### Calculated density and volume per atom of crystals of four elements

Using SIESTA at the PW91 level, the density and volume per atom were obtained for 8 crystals of four elements. They are listed below.

| crystal | density (g/cm³) | volume per atom (Å³) |
|---|---|---|
| LuScTa2O8 (Cm) | 6.760 | 14.53 |
| Ga4NiCu4Pd (P4mm) | 8.464 | 13.70 |
| ZnNiCuPd (F-43m) | 9.484 | 12.87 |
| HfV2WN2 (P4mm) | 11.425 | 11.92 |
| Sr3LiNbO6 (R-3c) | 4.827 | 14.35 |
| Hf2TiMoO8 (Cm) | 6.299 | 13.81 |
| Ta2NbWSe8 (P2/m) | 7.951 | 22.11 |
| TiTaNb5N7 (I4mm) | 8.747 | 10.73 |

The largest volume per atom belongs to Ta2NbWSe8 (22.11 Å³) and the smallest to TiTaNb5N7 (10.73 Å³). Where the volume per atom is larger, the density is mostly lower. The tendency does not hold for Ta2NbWSe8 and Sr3LiNbO6. Although Ta2NbWSe8 has the larger volume per atom of the two (22.11 Å³, 14.35 Å³), its density of 7.951 g/cm³ is higher than the 4.827 g/cm³ of Sr3LiNbO6. Density is mass per volume, and here the mass decides it: an average of 105.9 u per atom in Ta2NbWSe8 against 41.7 u in Sr3LiNbO6. Hence Ta2NbWSe8 is denser despite its larger volume per atom.